Calculated bulk modulus, basal-plane Drude plasma energy and Young's modulus of crystals of three elements

This section collects the bulk modulus, basal-plane Drude plasma energy and Young's modulus of 15 crystals of three elements. Every value was obtained from PBEsol calculations carried out in the unnamed plane-wave code.

```
crystal           bulk modulus (GPa)  basal-plane Drude plasma energy (eV)  Young's modulus (GPa)
LuZrN2 (R-3m)                 229.48                                   6.5                  409.8
Mo2SiP (P-6m2)                224.71                                   4.4                  329.2
WGeC2 (R3m)                   203.50                                   4.1                  238.5
TaVW2 (P4/mmm)                260.91                                   7.8                  225.3
TiAl2Co (P4/mmm)              146.47                                   4.4                  225.1
CuRuMo2 (P4mm)                264.03                                   4.0                  175.2
TiNbAl2 (I4/mmm)              138.56                                   4.5                  164.0
Ti2AlAg (P3m1)                116.93                                   3.1                  148.8
Ti2AlRu (P3m1)                141.59                                   4.1                  146.1
ScTiSi (P4/nmm)               108.60                                   3.2                  133.7
In3NiPd (P3m1)                110.16                                   5.7                  130.3
BaAlSi (P-6m2)                 51.68                                   3.9                   93.7
Al2CuAg (P3m1)                107.92                                   6.9                   83.7
BaMgGa3 (I-4m2)                47.64                                   4.3                   80.6
In2CuRh (P4/mmm)              131.65                                   5.3                   76.9
```

Here the bulk modulus varies without any evident dependence on the basal-plane Drude plasma energy. The basal-plane Drude plasma energy ranges from 3.1 eV for Ti2AlAg to 7.8 eV for TaVW2. Averaged over the 5 crystals that contain titanium, the basal-plane Drude plasma energy is 3.9 eV, compared with 5.3 eV for the others.